Worked example: band gaps of crystals that contain zinc

Using SIESTA 5.4.2 at the vdW-DF level, we computed the band gaps of 13 crystals that contain zinc. The table collects these results. Keep in mind that the geometries come from a PBE relaxation carried out beforehand. No calculation is behind the mean atomic mass. The formula of each crystal determines it.

| crystal | structure | mean atomic mass (u) | band gap (eV) |
|---|---|---|---|
| Zn3Ge3P4F4 | Imm2 | 44 | 0.000 |
| Zn3Ge3P4Br4 | Imm2 | 61 | 0.000 |
| Zn3Ge3P4I4 | Imm2 | 75 | 0.000 |
| ZnIr2B2 | I4/mmm | 94 | 0.000 |
| HfZnCu2O4 | P-3m1 | 54 | 0.000 |
| Zn3Ge3P4Cl4 | Imm2 | 49 | 0.430 |
| MgZn5O6 | P3m1 | 37 | 1.375 |
| MgZn2CdSe4 | P-42m | 73 | 1.486 |
| MgZnTe2 | Pmn2_1 | 86 | 1.812 |
| Mg9ZnCd2O12 | C2/m | 29 | 2.665 |
| TiZnO3 | R-3 | 32 | 3.122 |
| Mg3ZnO4 | R-3m | 25 | 3.469 |
| ZnSiO3 | R-3 | 28 | 3.914 |

Averaged over the 6 crystals that contain oxygen, the band gap is 2.424 eV. For the remaining crystals the average is 0.533 eV. Crystals with a higher mean atomic mass mostly have a smaller band gap, although this is a tendency rather than a strict rule. The tendency does not hold for MgZnTe2 and Zn3Ge3P4F4. The mean atomic mass of MgZnTe2 is higher, 86 u against 44 u, but its band gap, 1.812 eV, is larger than that of Zn3Ge3P4F4, 0.000 eV.